The table below lists the volume per atom and density of 11 crystals of space group P-3m1, all calculated with PBE in the unnamed code.

```
crystal    volume per atom (Å³)  density (g/cm³)
Cd3Se2                    26.91              6.1
Sr2AlO                    25.63              3.5
Zr2Pd2Te3                 23.56              7.8
Mg2Zn3O                   14.66              4.9
Ge                        23.88              5.1
Mg3Te2O                   25.43              3.7
Ti2C5                      9.57              3.9
Sn3I2                     47.79              4.2
LiRh2                     13.92              8.5
Mg5ZnO6                    9.71              4.0
GeSn2                     32.33              5.3
```

If the crystals are sorted by volume per atom, their density shows no clear pattern. The density of a crystal is its mean atomic mass divided by its volume per atom. With the mass in u and the volume in Å³, multiplying by 1.6605 gives the density in g/cm³. In volume per atom, Zr2Pd2Te3 and Ge hardly differ (23.56 Å³ against 23.88 Å³). In density, however, they are well apart, at 7.8 g/cm³ and 5.1 g/cm³. Averaged over the 4 crystals that contain oxygen, the density is 4.0 g/cm³. For the remaining crystals the mean is 5.8 g/cm³. PBE usually gives volumes slightly larger than measured ones, and so densities that are slightly too low.